# Results for crystals of two elements: minimum direct gaps

This table gives calculated values, not measured ones: the minimum direct gaps of 15 crystals of two elements, obtained with SCAN in VASP. The crystal structures come from a prior relaxation with PBEsol. The calculations do not produce the mean atomic mass. It comes directly from the chemical formula.

```
crystal               mean atomic mass (u)  minimum direct gap (eV)
PbTe (rock salt)                    167.40                      0.8
HgS (P3_221)                        116.33                      1.3
WSe3 (P4/mbm)                       105.19                      0.8
HfO2 (P4_2/mnm)                      70.16                      4.4
SiGe3 (Cm)                           61.49                      0.6
Li3Bi (P6_3/mmc)                     57.45                      1.2
SbO2 (Pna2_1)                        51.25                      2.4
SnO2 (P3_221)                        50.24                      2.2
As2O3 (Pccn)                         39.57                      3.2
Si5Ge (Imm2)                         35.51                      1.3
GeO2 (Pbcn)                          34.88                      2.5
TiO2 (Pbcn)                          26.62                      3.0
TiO2 (P6_222)                        26.62                      3.9
Mg2Si (antifluorite)                 25.56                      2.5
SiO2 (P4_12_12)                      20.03                      6.1
```

SiGe3 marks the lower end of the minimum direct gap values with 0.6 eV, and SiO2 the upper end with 6.1 eV. A higher mean atomic mass tends to go with a smaller minimum direct gap in this table. The tendency does not hold between HfO2 and Si5Ge: the mean atomic mass is 70.16 u for HfO2 and 35.51 u for Si5Ge, but the minimum direct gap is 4.4 eV for HfO2 and 1.3 eV for Si5Ge, so HfO2 has the larger minimum direct gap. For the 8 crystals that contain oxygen, the mean minimum direct gap comes to 3.5 eV. The remaining crystals average 1.2 eV.